## A table of electronic permittivity, elastic constant C13 and lattice parameter a for crystals of space group I-42m that contain selenium

The electronic permittivity, elastic constant C13 and lattice parameter a shown for these 7 crystals of space group I-42m that contain selenium are calculated values, obtained with PBEsol in the unnamed code.

| crystal | electronic relative permittivity | C13 (GPa) | a (Å) |
|---|---|---|---|
| BaNa2SiSe4 | 5.117 | 17.52 | 7.406 |
| Mg2AlAgSe4 | 5.849 | 46.69 | 5.941 |
| Ca2GaAgSe4 | 5.923 | 40.20 | 6.173 |
| LiAlCd2Se4 | 6.173 | 38.56 | 5.981 |
| Mg2AlCuSe4 | 6.315 | 49.79 | 5.730 |
| Mg2GaAgSe4 | 6.529 | 45.88 | 5.956 |
| Li2HgSiSe4 | 6.960 | 28.54 | 5.721 |

Where the electronic permittivity is higher, the lattice parameter a is usually smaller. LiAlCd2Se4 and Mg2AlAgSe4 do not fit the pattern. The electronic permittivity of LiAlCd2Se4, 6.173, is higher than that of Mg2AlAgSe4, 5.849, but its lattice parameter a is larger: 5.981 Å versus 5.941 Å. The highest electronic permittivity in the table belongs to Li2HgSiSe4, at 6.960, and the lowest electronic permittivity to BaNa2SiSe4, at 5.117.